For 9 crystals with the rock-salt structure, the band gap and mean nearest-neighbour distance were calculated with LAK using VASP 6.6.1, and the results are collected below.

| crystal | band gap (eV) | mean nearest-neighbour distance (Å) |
|---|---|---|
| NaI | 4.54 | 3.239 |
| KCl | 5.81 | 3.116 |
| SbSe | 0.00 | 3.048 |
| MgTe | 0.92 | 3.003 |
| ScAs | 0.00 | 2.766 |
| MgSe | 2.60 | 2.748 |
| MgS | 3.70 | 2.603 |
| MoC | 0.00 | 2.197 |
| MgO | 5.95 | 2.102 |

The table shows no clear relation between band gap and mean nearest-neighbour distance.